# Density of states near the Fermi level and work function, calculated for films that contain hafnium

Using PBE in the unnamed code, the density of states near the Fermi level and work function were calculated for 11 films that contain hafnium, and the results are tabulated below.

```
crystal          crystal structure                     film  DOS within 0.2 eV of the Fermi level (states/eV per atom)  work function (eV)
HfSi2(110)                    Cmcm                    7.1 Å                                                       0.43                3.25
HfOs2(10-10)              P6_3/mmc                   13.5 Å                                                       1.14                4.11
HfTiCN(11-20)                  R3m                    9.5 Å                                                       0.41                3.30
ZrHf5N6(10-10)               P-62m                    9.5 Å                                                       0.56                3.98
Hf5C2N3(100)                  R-3m                    8.4 Å                                                       0.45                4.79
Hf2Cd(001)                  I4/mmm                    6.9 Å                                                       2.05                4.08
HfNbO4(001)                 I4_1/a                    5.2 Å                                                       0.82                3.67
Hf3PdSi4(100)                    –  14 Å, Pd at the surface                                                       0.41                4.71
Hf4ZnCuPt2(110)                  –   9 Å, Zn at the surface                                                       0.97                4.25
HfW5N6(10-10)                P-31m                   13.0 Å                                                       0.54                4.21
HfTaC2(11-20)                 R-3m                    6.4 Å                                                       0.42                3.75
```

No clear link between the density of states near the Fermi level and the work function appears in these data. Of the entries, 3 contain carbon. Their mean density of states near the Fermi level is 0.43 states/eV per atom, compared with 0.86 states/eV per atom for the others.